I ran SCAN calculations in VASP for 8 crystals of two elements, and the table gives the resulting net spin moments per atom. All structures had been relaxed with PBEsol first, and the calculations here were done on those. Unlike the other columns, the mean atomic mass came from the formula alone.

| crystal | mean atomic mass (u) | net moment per atom (μB) |
|---|---|---|
| GdAg (CsCl type) | 133 | 3.718 |
| EuH2 (Pnma) | 51 | 2.333 |
| V3Ga (Pm-3n) | 56 | 0.414 |
| NiPd (P4mm) | 83 | 0.557 |
| FeCl3 (ReO3 type) | 41 | 0.000 |
| Be2Fe (P6_3/mmc) | 25 | 0.697 |
| MnSe2 (Pa-3) | 71 | 0.977 |
| CoIr (R-3m) | 126 | 0.000 |

The net spin moment per atom did not follow the mean atomic mass in any clear way here.